**Table of work function and density of states near the Fermi level for films that contain platinum**

Listed here are the work function and density of states near the Fermi level of 8 films that contain platinum, each value calculated with r2SCAN+rVV10 in the unnamed code. For the structures I relied on a prior relaxation with r2SCAN.

| crystal | crystal structure | film | work function (eV) | DOS within 0.2 eV of the Fermi level (states/eV per atom) |
|---|---|---|---|---|
| NiPt3Si4(010) | P2_1/m | 7.1 Å | 4.8 | 0.34 |
| Al6Ni2CuPt(11-20) | P3m1 | 8.2 Å | 4.9 | 0.36 |
| Sc2Pt3Si2(010) | Pbam | 13.0 Å | 3.7 | 0.39 |
| Al5Ni2PtRu2(110) | P4/mmm | 6.4 Å | 4.8 | 0.41 |
| Ni4PdPt2(11-20) | R3m | 6.6 Å | 4.7 | 0.72 |
| Ti2NiPtSi2(100) | Pmn2_1 | 7.4 Å | 4.7 | 0.73 |
| Fe3Pt(311) | Cu3Au type | 4.4 Å | 4.6 | 0.73 |
| AgAu2Pt3(100) | C2 | 9.3 Å | 5.5 | 0.74 |

The density of states near the Fermi level ranges from 0.34 states/eV per atom for NiPt3Si4(010) to 0.74 states/eV per atom for AgAu2Pt3(100). Sorting the crystals by work function does not bring their density of states near the Fermi level into any recognisable order.